### Electronic permittivities of crystals that contain tin: calculated values

The following table presents the electronic permittivities of 13 crystals that contain tin, as calculated with PBE using Quantum ESPRESSO. Unlike the other quantities, the mean atomic mass is determined by the formula alone and was not calculated.

```json
[
  {"crystal": "Cs2SnCl6", "structure": "Fm-3m", "electronic relative permittivity": 2.701, "mean atomic mass (u)": 66},
  {"crystal": "Si2SnO6", "structure": "C2", "electronic relative permittivity": 2.776, "mean atomic mass (u)": 30},
  {"crystal": "Tl2SnF6", "structure": "P-3m1", "electronic relative permittivity": 2.813, "mean atomic mass (u)": 71},
  {"crystal": "SnO2", "structure": "P6_222", "electronic relative permittivity": 3.098, "mean atomic mass (u)": 50},
  {"crystal": "Si3SnO8", "structure": "C2/m", "electronic relative permittivity": 3.783, "mean atomic mass (u)": 28},
  {"crystal": "SnSiO4", "structure": "I4_1/amd", "electronic relative permittivity": 3.992, "mean atomic mass (u)": 35},
  {"crystal": "ZnSnCl6", "structure": "R-3", "electronic relative permittivity": 4.325, "mean atomic mass (u)": 50},
  {"crystal": "Sr2TiSnO6", "structure": "Fm-3m", "electronic relative permittivity": 4.935, "mean atomic mass (u)": 44},
  {"crystal": "Sr2TiSnO6", "structure": "I4/m", "electronic relative permittivity": 5.000, "mean atomic mass (u)": 44},
  {"crystal": "Ba2TiSnO6", "structure": "Fm-3m", "electronic relative permittivity": 5.348, "mean atomic mass (u)": 54},
  {"crystal": "TiSnPb2O6", "structure": "R3m", "electronic relative permittivity": 6.671, "mean atomic mass (u)": 68},
  {"crystal": "Si3SnC4", "structure": "P3m1", "electronic relative permittivity": 7.782, "mean atomic mass (u)": 31},
  {"crystal": "SiSnC2", "structure": "P-4m2", "electronic relative permittivity": 8.554, "mean atomic mass (u)": 43}
]
```

The electronic permittivity ranges from 2.701 for Cs2SnCl6 to 8.554 for SiSnC2. Within this table, the mean atomic mass and the electronic permittivity show no clear relation to each other.